# Table of mean nearest-neighbour distance and electron affinity for films with (11-20) faces that contain sulfur

The table below lists 16 films with (11-20) faces that contain sulfur with their mean nearest-neighbour distance and electron affinity, all calculated with PBEsol in VASP 6.6.1.

```
crystal            crystal structure                    film  mean nearest-neighbour distance (Å)  electron affinity (eV)
BaS(11-20)                 NiAs type                   8.7 Å                                 3.01                    2.06
KNbS2(11-20)                P6_3/mmc                   6.8 Å                                 2.56                    2.45
BaAg2S2(11-20)                 P-3m1                   4.3 Å                                 2.55                    2.61
NaYS2(11-20)                    R-3m                   5.9 Å                                 2.67                    2.90
CaPbTeS(11-20)                     –   9 Å, S at the surface                                 2.83                    3.12
Sn2Pb3Se4S(11-20)                R3m                   4.2 Å                                 2.73                    3.39
SnPbTeS(11-20)                   R3m                   8.6 Å                                 2.75                    3.72
MgCdTeS(11-20)                     –  8 Å, Te at the surface                                 2.50                    3.74
MgS2(11-20)                     R-3m                   5.9 Å                                 2.22                    3.74
Zn2TeS(11-20)                    R3m                   6.1 Å                                 2.35                    3.79
Mg2SeS(11-20)                   R-3m                   9.4 Å                                 2.55                    3.83
CdZnS2(11-20)                      –   8 Å, S at the surface                                 2.33                    3.98
Ge2TeS(11-20)                    R3m                   8.0 Å                                 2.53                    4.09
ZnHgSeS(11-20)                  P3m1                   6.0 Å                                 2.38                    4.19
Mg3ZnS4(11-20)                  R-3m                   5.5 Å                                 2.47                    4.24
Ga4CdAs4S(11-20)                 R3m                   6.0 Å                                 2.41                    4.70
```

The electron affinity and the mean nearest-neighbour distance mostly move in opposite directions here. A crystal with a larger electron affinity usually has a smaller mean nearest-neighbour distance. The trend does not hold for Mg3ZnS4(11-20) and MgS2(11-20). The electron affinity is 4.24 eV for Mg3ZnS4(11-20) and 3.74 eV for MgS2(11-20), while the mean nearest-neighbour distance is 2.47 Å for Mg3ZnS4(11-20), which is larger than the 2.22 Å of MgS2(11-20). Looking at the electron affinity, Ga4CdAs4S(11-20) comes out on top with 4.70 eV, and BaS(11-20) comes last with 2.06 eV.